### Band gap, ionisation energy, surface energy and electron affinity across films that contain iodine

The table below lists 13 films that contain iodine with their band gap, ionisation energy, surface energy and electron affinity, all of them calculated with PBE in Quantum ESPRESSO 7.5.

| crystal | crystal structure | film | band gap (eV) | ionisation energy (eV) | surface energy (J/m²) | electron affinity (eV) |
|---|---|---|---|---|---|---|
| Sr2IBrCl2(11-20) | R3m | 9.6 Å | 3.75 | 6.6 | 0.160 | 2.835 |
| CsTlICl(110) | P4mm | 7.0 Å | 3.34 | 5.0 | 0.064 | 1.696 |
| RbNaHI(110) | P4mm | 12.3 Å | 3.14 | 4.7 | 0.067 | 1.550 |
| KI(110) | CsCl type | 6.1 Å | 3.12 | 5.1 | 0.113 | 1.991 |
| CsPbI3(010) | Pnma | 4.9 Å | 3.06 | 6.0 | 0.082 | 2.986 |
| CsI3(001) | Pnma | 15.7 Å | 1.92 | 6.1 | 0.055 | 4.140 |
| Li4IN(11-20) | R-3m | 5.8 Å | 1.73 | 3.7 | 0.123 | 1.954 |
| Ca2PI(11-20) | R-3m | 4.3 Å | 1.62 | 4.0 | 0.559 | 2.378 |
| BiSeI(010) | Pnma | 6.3 Å | 1.45 | 5.5 | 0.294 | 4.065 |
| Cu3I2Br(100) | Imm2 | 6.3 Å | 1.10 | 5.0 | −0.005 | 3.933 |
| Ca4AsPI2(010) | C2/m | 6.5 Å | 0.71 | 3.5 | 0.701 | 2.828 |
| ScSnSe2I(100) | I-4m2 | 6.8 Å | 0.70 | 5.3 | 0.259 | 4.622 |
| Cs2SnI6(111) | Fm-3m | 7.0 Å | 0.70 | 5.8 | 0.040 | 5.075 |

If you sort by band gap, the electron affinities tend to drop as you go, so a larger band gap mostly goes with a smaller electron affinity. An exception is CsI3(001): its band gap is larger than that of Ca4AsPI2(010) (1.92 eV against 0.71 eV), yet its electron affinity is larger (4.140 eV against 2.828 eV). Comparing Sr2IBrCl2(11-20) with Li4IN(11-20) gives another case that breaks the pattern, since Sr2IBrCl2(11-20) has the larger band gap, 3.75 eV compared with 1.73 eV, and yet its electron affinity of 2.835 eV is larger than the 1.954 eV of Li4IN(11-20). For Ca4AsPI2(010) and ScSnSe2I(100) the band gap barely differs (0.71 eV, 0.70 eV), whereas the electron affinity clearly does (2.828 eV, 4.622 eV).